### Calculated minimum direct gap, volume per atom and density of crystals of space group R3m

For 16 crystals of space group R3m, the minimum direct gap, volume per atom and density were calculated with HSE06, using VASP, and are listed below.

```
crystal     minimum direct gap (eV)  volume per atom (Å³)  density (g/cm³)
MgSc2O4                        5.05                 12.18            3.470
YAsO3                          5.75                 17.40            4.044
CuCSN                          3.67                 18.00            2.804
CuSiAsS                        1.31                 19.21            4.291
MgZn3Se2S2                     2.67                 22.21            4.136
ZnGa4As4S                      1.49                 22.34            5.024
MgS                            4.54                 22.65            2.066
Zn3Hg2Se4S                     0.93                 24.91            6.302
AlCdAsSe                       1.95                 25.45            4.784
In4CdP4S                       1.34                 25.67            4.707
GeTe                           1.01                 27.41            6.065
MgCdSe2                        2.28                 27.66            4.422
GaCdSbSe                       0.89                 28.95            5.490
AlCdSbSe                       1.23                 29.04            4.862
AlHgSbSe                       0.53                 29.27            6.074
InCdSbSe                       0.41                 32.23            5.512
```

The volume per atom is largest for InCdSbSe, at 32.23 Å³, and smallest for MgSc2O4, at 12.18 Å³. In most cases, a larger minimum direct gap goes with a smaller volume per atom.

MgCdSe2 and CuSiAsS depart from this tendency. The minimum direct gap of MgCdSe2 is larger (2.28 eV against 1.31 eV), but its volume per atom is larger (27.66 Å³ against 19.21 Å³). Averaged over the 4 crystals that contain antimony, the volume per atom is 29.87 Å³. For the remaining crystals it is 22.09 Å³. In AlCdSbSe 29.04 Å³, GaCdSbSe 28.95 Å³, InCdSbSe 32.23 Å³, only one element changes, down its group, and the volume per atom changes direction along the way.